Computed minimum optical phonon frequency, volume per atom and elastic constant C13 of crystals that contain zinc

The table lists the minimum optical phonon frequency, volume per atom and elastic constant C13 of 10 crystals that contain zinc, calculated with PET-MAD-S 1.6 in UPET 0.3.1.

| crystal | structure | min. optical phonon at Γ (cm⁻¹) | volume per atom (Å³) | C13 (GPa) |
|---|---|---|---|---|
| CsZnBi | P4/nmm | 37.16 | 35.853 | 10.08 |
| Zn2Cd2HgSe5 | P3m1 | 14.09 | 26.534 | 35.48 |
| ZnGeSn2P4 | I-4 | 50.00 | 23.292 | 41.19 |
| Zn2TeSe | R-3m | −52.89 | 21.058 | 44.27 |
| TiTaZnPt | P4mm | 78.49 | 15.941 | 140.54 |
| ZnHg2N2 | I4/mmm | 38.42 | 15.220 | 52.54 |
| TiZn2AuPd4 | R-3m | 60.48 | 15.057 | 95.63 |
| Zn4GaInOs2 | R-3m | 41.99 | 14.655 | 112.72 |
| Zn4GaAgOs2 | R-3m | 53.12 | 14.082 | 112.52 |
| ZnSiO3 | R-3 | 149.66 | 8.948 | 96.61 |

Among the crystals listed, ZnSiO3 has the highest minimum optical phonon frequency, at 149.66 cm⁻¹, and Zn2TeSe the lowest minimum optical phonon frequency, at −52.89 cm⁻¹. In most pairs of crystals, the one whose minimum optical phonon frequency is higher also has the higher elastic constant C13. TiZn2AuPd4 has a higher minimum optical phonon frequency than Zn4GaInOs2 (60.48 cm⁻¹ against 41.99 cm⁻¹), yet its elastic constant C13 is lower, at 95.63 GPa against 112.72 GPa. In the table, negative phonon frequencies denote imaginary frequencies, which indicate that the structure is not stable in this form.